The table below lists the minimum direct gaps of 11 crystals that contain oxygen, calculated with LAK in VASP 6.6.1. Before these calculations were made, the crystal structures had been relaxed with a different method, PBEsol. The mean atomic mass listed in the table follows from the formula of each crystal and does not depend on the calculations.

```
crystal    structure  minimum direct gap (eV)  mean atomic mass (u)
CaPt3O6         Cmmm                      0.3                  72.1
YAl3O6            R3                      6.1                  26.6
Al2SiGeO7         Cm                      4.7                  24.2
ZrSiO4         F-43m                      5.0                  30.6
MgHfO3          Cmce                      4.2                  50.2
Ba2CaWO6        I4/m                      3.5                  59.5
La2O3           Pbcn                      4.6                  65.2
Ga2O3           R-3c                      4.1                  37.5
ZnAl2O4       spinel                      5.0                  26.2
CaAgPO4         Cmcm                      3.6                  34.7
KNbO2       P6_3/mmc                      1.9                  41.0
```

The table suggests that the mean atomic mass generally runs against the minimum direct gap: crystals whose minimum direct gap is larger mostly have a mean atomic mass that is lower. Looking closely, La2O3 and CaAgPO4 do not fit the pattern. The minimum direct gap is 4.6 eV for La2O3 and 3.6 eV for CaAgPO4, while the mean atomic mass is 65.2 u for La2O3 and 34.7 u for CaAgPO4, so the mean atomic mass of La2O3 is higher.